The table lists band gap, electron affinity and ionisation energy for 11 films that contain zinc. All values were calculated with HSE06@PBE in GPAW. Relaxation of the structures was done earlier, with PBE.

```json
[
  {"crystal": "MgZnF4(100)", "crystal structure": "P-42_1m", "film": "9.5 Å", "band gap (eV)": 6.913, "electron affinity (eV)": 4.0, "ionisation energy (eV)": 10.93},
  {"crystal": "ZnBe3O4(010)", "crystal structure": "Amm2", "film": "17.0 Å", "band gap (eV)": 4.179, "electron affinity (eV)": 3.7, "ionisation energy (eV)": 7.91},
  {"crystal": "ZnCdO2(010)", "crystal structure": "Pmc2_1", "film": "12.1 Å", "band gap (eV)": 1.647, "electron affinity (eV)": 5.2, "ionisation energy (eV)": 6.89},
  {"crystal": "ZnBeSe2(110)", "crystal structure": "I-42d", "film": "3.9 Å", "band gap (eV)": 4.026, "electron affinity (eV)": 2.8, "ionisation energy (eV)": 6.80},
  {"crystal": "ZnS(10-10)", "crystal structure": "P6_3mc", "film": "16.7 Å", "band gap (eV)": 2.964, "electron affinity (eV)": 3.7, "ionisation energy (eV)": 6.65},
  {"crystal": "ZnCdSe2(11-20)", "crystal structure": "R3m", "film": "4.2 Å", "band gap (eV)": 2.949, "electron affinity (eV)": 3.5, "ionisation energy (eV)": 6.47},
  {"crystal": "Zn2CdSe2S(010)", "crystal structure": "Cm", "film": "6.1 Å", "band gap (eV)": 2.739, "electron affinity (eV)": 3.7, "ionisation energy (eV)": 6.45},
  {"crystal": "ZnIn2Se4(101)", "crystal structure": "I-42m", "film": "15.7 Å", "band gap (eV)": 1.667, "electron affinity (eV)": 4.7, "ionisation energy (eV)": 6.41},
  {"crystal": "ZnSe(10-10)", "crystal structure": "wurtzite", "film": "14.0 Å", "band gap (eV)": 2.474, "electron affinity (eV)": 3.9, "ionisation energy (eV)": 6.36},
  {"crystal": "Zn3CdHg2Se6(010)", "crystal structure": "Cm", "film": "12.7 Å", "band gap (eV)": 1.635, "electron affinity (eV)": 4.5, "ionisation energy (eV)": 6.15},
  {"crystal": "Mg4ZnS5(100)", "crystal structure": "C2/m", "film": "5.3 Å", "band gap (eV)": 2.516, "electron affinity (eV)": 3.3, "ionisation energy (eV)": 5.81}
]
```

Ionisation energy ranges from 5.81 eV for Mg4ZnS5(100) to 10.93 eV for MgZnF4(100). The ionisation energy follows the band gap in most cases. A larger band gap tends to mean a higher ionisation energy. An example that breaks the trend is Zn2CdSe2S(010), whose band gap of 2.739 eV is larger than the 1.647 eV of ZnCdO2(010), but whose ionisation energy of 6.45 eV is lower than the 6.89 eV of ZnCdO2(010). Mg4ZnS5(100) against ZnIn2Se4(101) is likewise an exception. Band gap: 2.516 eV for Mg4ZnS5(100), 1.667 eV for ZnIn2Se4(101). Ionisation energy: 5.81 eV for Mg4ZnS5(100), 6.41 eV for ZnIn2Se4(101). So Mg4ZnS5(100) has the larger band gap but the lower ionisation energy.